Point defects in crystals that contain silicon: maximum atomic spin moment and maximum gap near the Fermi level

For 6 point defects in crystals that contain silicon, the maximum atomic spin moment and maximum gap near the Fermi level were calculated with PBE. The calculations were done in CP2K 2026.2. The table shows the results. Before these calculations, all structures were relaxed with PBEsol.

```
crystal,crystal structure,defect,max. spin moment of an atom (μB),max. gap near the Fermi level (eV)
SiO2,P1,25% Bi,0.26,3.743
Si3Ge3N8,Pm,"C-doped, cell of 28 atoms",0.80,2.084
Tl2SiF6,Fm-3m,"Hg-doped, cell of 36 atoms",0.85,3.192
SnSiO4,C222_1,6.25% P,0.93,1.244
SiGeO4,C222_1,"Bi-doped, cell of 24 atoms",0.28,3.288
Si2GeN4,Cc,"Cr-doped, cell of 28 atoms",1.89,0.977
```

SiO2 with 25% Bi has a maximum gap near the Fermi level of 3.743 eV. This is the largest maximum gap near the Fermi level in the table. Cr-doped Si2GeN4 has the smallest maximum gap near the Fermi level, at 0.977 eV. The columns for maximum gap near the Fermi level and maximum atomic spin moment show a trend. The maximum atomic spin moment mostly decreases as the maximum gap near the Fermi level increases. One exception can be seen when Hg-doped Tl2SiF6 is compared with C-doped Si3Ge3N8. Hg-doped Tl2SiF6 has the larger maximum gap near the Fermi level, 3.192 eV against 2.084 eV. But its maximum atomic spin moment is larger, 0.85 μB against 0.80 μB.